## Crystals of two elements and their calculated maximum atomic spin moment, density of states near the Fermi level and Fermi velocity

Calculations with Elk 10.4.9 at the LDA level supply the maximum atomic spin moment, density of states near the Fermi level and Fermi velocity of the 6 crystals of two elements assembled in the table. The crystal structures used here had previously been relaxed with PBE. Only the mean atomic mass is independent of the calculations, being determined by the formula alone.

| crystal | max. spin moment of an atom (μB) | mean atomic mass (u) | DOS within 0.2 eV of the Fermi level (states/eV per atom) | mean Fermi velocity (×10⁵ m/s) |
|---|---|---|---|---|
| Co2Rh (CdI2 type) | 0.0 | 74 | 2.396 | 2.6 |
| TiCo (CsCl type) | 0.5 | 53 | 1.300 | 3.1 |
| Mn3Al (Fm-3m) | 0.6 | 48 | 1.564 | 1.7 |
| FeRh (CsCl type) | 3.2 | 79 | 1.093 | 2.9 |
| MnCd (CsCl type) | 3.6 | 84 | 0.993 | 3.4 |
| GdZn (CsCl type) | 7.0 | 111 | 1.232 | 2.7 |

On the whole, the Fermi velocity and the density of states near the Fermi level move in opposite directions: where the Fermi velocity is higher, the density of states near the Fermi level is usually lower. One departure from the trend concerns Co2Rh and Mn3Al. Although the Fermi velocity of Co2Rh is higher, at 2.6 ×10⁵ m/s compared with 1.7 ×10⁵ m/s, its density of states near the Fermi level is higher, 2.396 states/eV per atom against 1.564 states/eV per atom. Mn3Al has the lowest Fermi velocity in the table, 1.7 ×10⁵ m/s, whereas that of MnCd, 3.4 ×10⁵ m/s, is the highest.